For 10 crystals that contain phosphorus, the table reports the band gaps. These are calculated values: GPAW 26.7.0 was used with GLLB-SC throughout. Before these calculations, all structures were relaxed with a different method, r2SCAN. Unlike the other columns, the mean atomic mass was not calculated but taken from the formula of each crystal.

| crystal | structure | band gap (eV) | mean atomic mass (u) |
|---|---|---|---|
| LiMgP | half-Heusler | 2.946 | 20.74 |
| MgSiP2 | I-42d | 2.473 | 28.58 |
| Mg3P2 | Pn-3m | 2.487 | 26.97 |
| Ga2InAs2P | Imm2 | 1.066 | 72.51 |
| TiPN3 | Amm2 | 1.764 | 24.17 |
| Al2SbP | R3m | 1.218 | 51.67 |
| AlPO4 | P3_121 | 10.006 | 20.33 |
| InP | wurtzite | 1.450 | 72.90 |
| Ga3Sb2P | Imm2 | 0.467 | 80.61 |
| Al2AsP | P-4m2 | 2.542 | 39.96 |

Crystals with a larger band gap mostly have a lower mean atomic mass, though not in every case. Al2AsP and TiPN3 go against this tendency. The band gap of Al2AsP (2.542 eV) is larger than that of TiPN3 (1.764 eV), yet its mean atomic mass (39.96 u) is higher than the mean atomic mass of TiPN3 (24.17 u). AlPO4 has the largest band gap in this set, 10.006 eV, while Ga3Sb2P has the smallest, 0.467 eV.